For 9 crystals that contain tellurium, the formation energy, volume per atom and density were calculated with PBEsol using VASP 6.6.1, and the results are given below. Unlike the other columns, the mean atomic mass follows directly from each formula.

```
crystal     structure  formation energy (eV/atom)  volume per atom (Å³)  density (g/cm³)  mean atomic mass (u)
ZrCuTeO6       P4_2nm                     -1.7372                11.716            5.959                  42.0
Mg4TeSeS2        P3m1                     -1.1833                25.868            2.957                  46.0
ZrTe             Pnma                     -0.9511                23.768            7.644                 109.4
MgPbTeSe         P3m1                     -0.5949                34.252            5.309                 109.5
ZnPb4TeSe4       P3m1                     -0.4862                28.878            7.692                 133.8
Pb4TeSeS2        P2/m                     -0.4812                28.232            8.084                 137.4
Hg4Te2SeS         R3m                     -0.1363                30.840            7.865                 146.1
NaAg2SbTe4      I-42m                     -0.1188                34.299            5.270                 108.9
ZnInBiTe          R3m                     -0.1016                33.031            6.495                 129.2
```

A larger volume per atom is, as a rule, accompanied by a higher formation energy. Compare MgPbTeSe and Pb4TeSeS2: the volume per atom is 34.252 Å³ for MgPbTeSe and 28.232 Å³ for Pb4TeSeS2, while the formation energy is -0.5949 eV/atom and -0.4812 eV/atom. So the crystal with the larger volume per atom here has the lower formation energy.

Some of these crystals exist only on paper. Calculations like these do not show whether they can be made.